# Outward shift of the neighbours and maximum shift of a host atom of point defects in crystals that contain tellurium

Listed are 10 point defects in crystals that contain tellurium with their outward shift of the neighbours and maximum shift of a host atom, all computed at the bond-order level in LAMMPS.

| crystal | crystal structure | defect | mean outward shift of neighbours (Å) | max. shift of a host atom (Å) |
|---|---|---|---|---|
| ZnTe | P6_3mc | Zn vacancy (site 1 of 3), cell of 35 atoms | −0.16 | 0.2 |
| Cd2TeSe | R3m | Se-on-Te antisite, cell of 28 atoms | −0.14 | 0.1 |
| Zn2CdTe3 | P3m1 | Zn-on-Cd antisite, cell of 24 atoms | −0.12 | 0.1 |
| Zn4CdTe5 | R3m | Zn vacancy (site 3 of 4), cell of 29 atoms | −0.11 | 0.2 |
| Cd3TeSe2 | P3m1 | Te vacancy (site 2 of 2), cell of 35 atoms | −0.11 | 0.2 |
| ZnCdTe2 | R3m | Cd-on-Te antisite (next to 3 Cd and 1 Zn), −3% biaxial strain in the (0001) plane, cell of 28 atoms | −0.08 | 1.3 |
| Cd3Te2Se | I-4m2 | Cd vacancy (next to 4 Te), cell of 29 atoms | 0.00 | 0.0 |
| CdTe | zinc blende | Cd vacancy, cell of 31 atoms | 0.06 | 0.1 |
| ZnCd3Te4 | Amm2 | Cd-on-Zn antisite, cell of 32 atoms | 0.13 | 0.1 |
| Cd6TeSe5 | P3m1 | Te-on-Se antisite (site 5 of 5), cell of 36 atoms | 0.13 | 0.2 |

The outward shift of the neighbours and the maximum shift of a host atom show no clear relation in this table.